**Table of density of states near the Fermi level and mean nearest-neighbour distance for films that contain nickel**

Below are 10 films that contain nickel with their density of states near the Fermi level and mean nearest-neighbour distance. The values come from WC calculations run in SIESTA.

```
crystal         crystal structure                     film  DOS within 0.2 eV of the Fermi level (states/eV per atom)  mean nearest-neighbour distance (Å)
Al2NiAg(11-20)               R-3m                    4.2 Å                                                       0.71                                2.518
VNi2(001)                    Immm                    3.8 Å                                                       2.04                                2.491
Fe2Ni3Ru(110)                   –  10 Å, Ru at the surface                                                       1.13                                2.451
MnFe2Ni3(110)                   –  10 Å, Mn at the surface                                                       0.75                                2.450
NiCu(110)                  P4/mmm                    3.5 Å                                                       1.77                                2.389
ZnNi(110)                  P4/mmm                   11.5 Å                                                       0.55                                2.448
MnFeNi(110)                     –   8 Å, Fe at the surface                                                       1.17                                2.431
KNi2Se2(100)               I4/mmm                    5.8 Å                                                       1.27                                2.480
NiTe(10-10)             NiAs type                    6.9 Å                                                       0.59                                2.578
CoNiSi2(010)               Pmn2_1                   10.3 Å                                                       0.70                                2.273
```

The density of states near the Fermi level and the mean nearest-neighbour distance show no clear relation in this table. At one end of the density of states near the Fermi level column stands VNi2(001) with 2.04 states/eV per atom. At the other end stands ZnNi(110) with 0.55 states/eV per atom.